# Crystals of space group Imm2 that contain germanium and their band gaps

For 10 crystals of space group Imm2 that contain germanium, the band gaps were calculated with SCAN. The calculations were run in VASP, and the results are collected in the table below. Each crystal structure had first been relaxed using PBEsol. The mean atomic mass requires no calculation of the crystal. It is fixed by the composition.

```
crystal      band gap (eV)  mean atomic mass (u)
GeSb2Te2Se2          0.000                 104.2
Nb4SiGe2Sn3          0.000                  90.1
Si2Ge3Pb             0.000                  80.2
Cu2GeSe3             0.000                  72.8
Si3GeSn2             0.358                  65.7
Si2Ge3Sn             0.443                  65.5
SiGe                 0.388                  50.4
NaLiGe2              0.000                  43.8
SiGeSn2O8            2.272                  38.8
Si5Ge                0.796                  35.5
```

The table shows a tendency for the mean atomic mass to decrease as the band gap increases. Si3GeSn2 and NaLiGe2 run against this tendency. Si3GeSn2 has the larger band gap (0.358 eV against 0.000 eV), yet its mean atomic mass is higher (65.7 u against 43.8 u).